What follows is a table of 7 point defects in crystals that contain copper together with their maximum atomic spin moment and gap between filled and empty levels, each value calculated with AM05 in SIESTA 5.4.2. Structural relaxation was carried out earlier with PBEsol, and the relaxed structures served as input for these calculations.

| crystal | crystal structure | defect | max. spin moment of an atom (μB) | gap between filled and empty levels (eV) |
|---|---|---|---|---|
| CuCrO2 | C2/m | In-doped, cell of 32 atoms | 2.63 | 1.22 |
| Cu2O | Pn-3m | Co-doped, cell of 24 atoms | 1.76 | 0.03 |
| TaCu3S4 | P-43m | Ni-doped, cell of 32 atoms | 0.59 | 0.00 |
| AlCuSi2O6 | C2/c | Ge-doped, cell of 40 atoms | 0.38 | 0.49 |
| AlGaCu2O4 | P-3m1 | Ga vacancy, cell of 31 atoms | 0.28 | 0.00 |
| Ti2AlCuO6 | R3 | Li interstitial, cell of 41 atoms | 0.21 | 0.00 |
| ScGaCu2O4 | P-3m1 | Cu-on-Sc antisite, cell of 32 atoms | 0.03 | 0.00 |

The largest maximum atomic spin moment in this set belongs to In-doped CuCrO2 (2.63 μB), and the smallest maximum atomic spin moment belongs to the Cu-on-Sc antisite in ScGaCu2O4 (0.03 μB). Comparing the columns shows that a larger gap between filled and empty levels mostly accompanies a larger maximum atomic spin moment, even if the pattern has exceptions.

A counterexample appears with Co-doped Cu2O and Ge-doped AlCuSi2O6: with 1.76 μB against 0.38 μB, Co-doped Cu2O has the larger maximum atomic spin moment, and still its gap between filled and empty levels is smaller, at 0.03 eV compared with 0.49 eV. The 3 crystals that contain aluminium have a mean maximum atomic spin moment of 0.29 μB, while the remaining crystals average 1.25 μB.